# Calculated values of Poisson's ratio, longitudinal speed of sound and bulk modulus: crystals of three elements

The table lists the Poisson's ratio, longitudinal speed of sound and bulk modulus of 13 crystals of three elements, calculated with revPBE in SIESTA 5.4.2.

| crystal | structure | Poisson's ratio | longitudinal speed of sound (km/s) | bulk modulus (GPa) |
|---|---|---|---|---|
| YSc2N3 | P-3m1 | 0.194 | 8.5 | 172 |
| ZrTiC2 | P4/mmm | 0.204 | 8.8 | 222 |
| TiWC2 | P4/mmm | 0.217 | 7.6 | 308 |
| TiMoN2 | P-3m1 | 0.220 | 9.0 | 300 |
| BaZrO3 | cubic perovskite | 0.235 | 6.6 | 140 |
| Al3Sb2As | Imm2 | 0.243 | 5.0 | 53 |
| SiPbO3 | cubic perovskite | 0.244 | 6.1 | 181 |
| LaScO3 | cubic perovskite | 0.246 | 7.0 | 151 |
| Co2NiS4 | C2/m | 0.294 | 5.6 | 93 |
| CsNaF2 | R-3m | 0.299 | 3.4 | 27 |
| CaPbO2 | Pmma | 0.307 | 4.0 | 68 |
| CdPbSe2 | R-3m | 0.308 | 3.3 | 49 |
| ScInO3 | cubic perovskite | 0.345 | 5.9 | 118 |

As a rule, though not always, a higher longitudinal speed of sound comes with a higher bulk modulus. ZrTiC2 does not follow this pattern: its longitudinal speed of sound is higher than that of TiWC2 (8.8 km/s against 7.6 km/s), yet its bulk modulus is lower (222 GPa against 308 GPa). The bulk modulus ranges from 27 GPa for CsNaF2 to 308 GPa for TiWC2.